## Calculated defect formation energy and density of states near the Fermi level for point defects in crystals that contain tungsten

Here are 8 point defects in crystals that contain tungsten. For each one we give the defect formation energy and density of states near the Fermi level, calculated with PBEsol in ABINIT 10.8.3.

```
crystal,crystal structure,defect,defect formation energy (eV),DOS within 0.4 eV of the Fermi level (states/eV per atom)
W2Mo3N5,P-6m2,"W-on-Mo antisite (site 1 of 2), cell of 40 atoms",0.4,0.540
WMoSi2C4,P3m1,"Si vacancy (site 2 of 2), cell of 31 atoms",6.5,0.424
TiWBSe,P-6m2,"W vacancy, cell of 31 atoms",1.1,0.353
WSiC2,P6_3mc,"Si-on-C antisite (next to 1 Si and 3 W), cell of 32 atoms",0.9,0.398
WSi2,I4/mmm,"Si-on-W antisite, cell of 27 atoms",5.2,0.231
WMoSi4,C2/m,"Si vacancy (next to 3 Mo, 5 Si and 2 W), cell of 35 atoms",3.0,0.301
WB2,P6_3/mmc,"B vacancy (site 2 of 3), cell of 47 atoms",-0.4,0.276
WMoC2,Pmm2,"W vacancy, cell of 31 atoms",6.6,0.310
```

The W vacancy in WMoC2 has the highest defect formation energy in the table, at 6.6 eV. The B vacancy in WB2 has the lowest defect formation energy, at −0.4 eV. Sort the crystals by the defect formation energy, and the density of states near the Fermi level shows no clear pattern. A note on the defects: they carry no charge, and their energies assume atoms are exchanged with the pure elements.